This step of the workflow collects the maximum shift of a host atom and defect formation energy of 12 silicon vacancies in crystals that contain silicon, each calculated with PBEsol using VASP 6.6.1.

```
crystal   crystal structure                                                               defect  max. shift of a host atom (Å)  defect formation energy (eV)
Si7Sn                  P3m1                           Si vacancy (site 6 of 7), cell of 31 atoms                           2.11                         0.941
Si2GeSn                Pmm2                          Si vacancy (next to 4 Sn), cell of 23 atoms                           0.49                         1.226
Co3PdSi4                 R3           Si vacancy (next to 6 Co, 1 Pd and 6 Si), cell of 31 atoms                           0.17                         1.353
TiPt3Si4                 Pm                           Si vacancy (site 3 of 4), cell of 31 atoms                           0.35                         2.143
HfSiS                P4/nmm  Si vacancy, −1% biaxial strain in the (001) plane, cell of 23 atoms                           0.08                         2.226
CoNiSi4                R-3m                          Si vacancy (10-fold site), cell of 23 atoms                           0.02                         2.483
Si                  diamond                                         Si vacancy, cell of 31 atoms                           0.17                         3.714
SiC                      Cm                           Si vacancy (site 6 of 6), cell of 23 atoms                           0.82                         4.260
SiPbC2                 P3m1                           Si vacancy (site 2 of 3), cell of 35 atoms                           0.65                         6.185
ZnSiO3                 C2/m                                         Si vacancy, cell of 29 atoms                           0.61                        12.209
TiSi2O6                C222                                         Si vacancy, cell of 35 atoms                           1.21                        13.175
Si3SnO8                Cmmm                           Si vacancy (site 1 of 2), cell of 23 atoms                           0.26                        13.376
```

The highest defect formation energy in the table belongs to the Si vacancy in Si3SnO8 (13.376 eV), and the lowest to the Si vacancy in Si7Sn (0.941 eV). There is no clear connection here between the maximum shift of a host atom and the defect formation energy. If only the 3 crystals that contain oxygen are considered, the mean defect formation energy is 12.920 eV. The remaining crystals give a mean of 2.726 eV. Defect energies in this workflow are for neutral defects, where atoms are exchanged with the pure elements.